Computed minimum optical phonon frequency and Debye temperature for crystals of space group R3m that contain oxygen

Using UPET, PET-OMAD-S calculations were carried out for 9 crystals of space group R3m that contain oxygen. The table holds their calculated minimum optical phonon frequency and Debye temperature.

| crystal | min. optical phonon at Γ (cm⁻¹) | elastic Debye temperature (K) |
|---|---|---|
| RbBrO3 | 71.84 | 222.00 |
| KBrO3 | 88.57 | 267.82 |
| ZnCdO2 | 60.21 | 282.18 |
| BaTiO3 | 163.93 | 423.29 |
| NaMoSO | 165.44 | 431.82 |
| KNbO3 | 174.50 | 434.16 |
| MgZnO2 | 115.10 | 467.34 |
| NbVCO | 211.88 | 501.92 |
| ScVNO | 244.17 | 749.10 |

Where the minimum optical phonon frequency was higher, the Debye temperature was usually higher too. An exception appeared between NaMoSO and MgZnO2. The minimum optical phonon frequency was 165.44 cm⁻¹ for NaMoSO and 115.10 cm⁻¹ for MgZnO2, but the Debye temperature was 431.82 K and 467.34 K, so the Debye temperature of NaMoSO was lower.